## Bulk modulus and longitudinal speed of sound across crystals that contain lithium

The table lists the bulk modulus and longitudinal speed of sound of 11 crystals that contain lithium, which we calculate with PET-OMat-S+D3(BJ) in UPET 0.3.1.

\begin{tabular}{lrrr}
\hline
crystal & structure & bulk modulus (GPa) & longitudinal speed of sound (km/s) \\
\hline
Cs3LiGe4 & Pnma & 14.7 & 2.357 \\
LiAgCl2 & R3m & 27.7 & 3.124 \\
LiInS2 & I-42d & 42.0 & 4.302 \\
K3LiCr2O8 & P-3m1 & 36.6 & 4.460 \\
LiAgB2S4 & I-4 & 88.4 & 5.971 \\
Li2TiWO6 & R3 & 128.1 & 6.449 \\
LiBS2 & I-42d & 74.6 & 7.212 \\
LiAl5S8 & F-43m & 84.1 & 7.262 \\
NaLiAlCoO4 & Cm & 142.6 & 7.979 \\
CaLiH3 & cubic perovskite & 51.9 & 8.459 \\
LiAlC & half-Heusler & 140.6 & 10.964 \\
\hline
\end{tabular}

The data show a broad trend in which the longitudinal speed of sound is higher where the bulk modulus is higher. Compared with CaLiH3, Li2TiWO6 has a higher bulk modulus (128.1 GPa against 51.9 GPa) but a lower longitudinal speed of sound (6.449 km/s against 8.459 km/s), contrary to the trend.